Maximum shift of a host atom and outward shift of the neighbours of point defects in crystals that contain aluminium

We calculate the maximum shift of a host atom and outward shift of the neighbours of 10 point defects in crystals that contain aluminium with r2SCAN in the unnamed code and collect the values in the table below.

\begin{tabular}{lrrrr}
\hline
crystal & crystal structure & defect & max. shift of a host atom (Å) & mean outward shift of neighbours (Å) \\
\hline
Mg2Al3GaO8 & Cm & Al vacancy (4-fold site), cell of 55 atoms & 0.315 & 0.3 \\
AlGaInSb3 & Cm & Ga vacancy, cell of 35 atoms & 0.386 & -0.2 \\
Li3AlGa2O6 & Cm & O vacancy (site 2 of 4), cell of 35 atoms & 0.358 & 0.1 \\
TiNbAl12W2 & Pmmm & W-on-Al antisite (site 1 of 6), cell of 32 atoms & 0.023 & 0.0 \\
GaAlAs2 & P3m1 & As vacancy (site 5 of 6), cell of 47 atoms & 0.421 & -0.2 \\
AlIn6Sb7 & R3 & Sb vacancy (site 3 of 3), cell of 41 atoms & 0.545 & -0.3 \\
TaNb3Al12 & P2/m & Ta-on-Al antisite (site 3 of 6), cell of 32 atoms & 0.062 & 0.0 \\
AlInIr6 & P4/mmm & Ir-on-Al antisite, cell of 32 atoms & 0.046 & 0.0 \\
AlIn2AsP2 & Cm & In-on-Al antisite, cell of 36 atoms & 0.152 & 0.1 \\
Sc2AlGaN4 & I-4 & Al vacancy, cell of 31 atoms & 0.484 & 0.5 \\
\hline
\end{tabular}

Knowing the outward shift of the neighbours tells us little about the maximum shift of a host atom here. The outward shift of the neighbours peaks at 0.5 Å for the Al vacancy in Sc2AlGaN4 and bottoms out at -0.3 Å for the Sb vacancy in AlIn6Sb7.